## Results for films that contain arsenic: band gap, mean nearest-neighbour distance and electron affinity

PBEsol calculations in SIESTA 5.4.2 give the band gap, mean nearest-neighbour distance and electron affinity shown below for 12 films that contain arsenic.

\begin{tabular}{lrrrrr}
\hline
crystal & crystal structure & film & band gap (eV) & mean nearest-neighbour distance (Å) & electron affinity (eV) \\
\hline
K2Sn2SbAs(10-10) & – & 7 Å, Sb at the surface & 0.25 & 2.9247 & 2.77 \\
KSnAs(10-10) & – & 7 Å, As at the surface & 0.43 & 2.8590 & 2.56 \\
K2Sn2AsP(10-10) & – & 7 Å, P at the surface & 0.41 & 2.8163 & 2.47 \\
BaZn2As2(101) & I4/mmm & 7.8 Å & 0.71 & 2.6519 & 3.67 \\
GaInBiAs(11-20) & P3m1 & 6.5 Å & 0.51 & 2.5849 & 4.12 \\
Ga2InSbAs2(11-20) & P3m1 & 6.4 Å & 0.30 & 2.5484 & 4.53 \\
Al2BiAs(11-20) & R3m & 8.6 Å & 0.67 & 2.5445 & 3.89 \\
Ga2SbAs(11-20) & R3m & 8.3 Å & 0.83 & 2.5159 & 3.83 \\
GaAs(110) & zinc blende & 6.0 Å & 0.23 & 2.4658 & 4.72 \\
ZnSiAsP(11-20) & – & 8 Å, As at the surface & 0.28 & 2.3207 & 4.67 \\
In2BAsP2(100) & I-4m2 & 3.8 Å & 0.31 & 2.2441 & 4.07 \\
CsAsF6(11-20) & R-3 & 11.1 Å & 4.73 & 1.9501 & 4.38 \\
\hline
\end{tabular}

Where the mean nearest-neighbour distance is larger, the electron affinity is usually smaller. Compared with Ga2SbAs(11-20), GaInBiAs(11-20) has a larger mean nearest-neighbour distance (2.5849 Å, 2.5159 Å) and still a larger electron affinity (4.12 eV, 3.83 eV). Ga2InSbAs2(11-20) is another exception: its mean nearest-neighbour distance is larger than that of In2BAsP2(100) (2.5484 Å against 2.2441 Å), yet its electron affinity is larger (4.53 eV against 4.07 eV). Crystals that contain potassium (3 in all) average 2.60 eV in electron affinity, against 4.21 eV for the remaining ones. Of all entries, GaAs(110) has the largest electron affinity, at 4.72 eV, and K2Sn2AsP(10-10) the smallest, at 2.47 eV.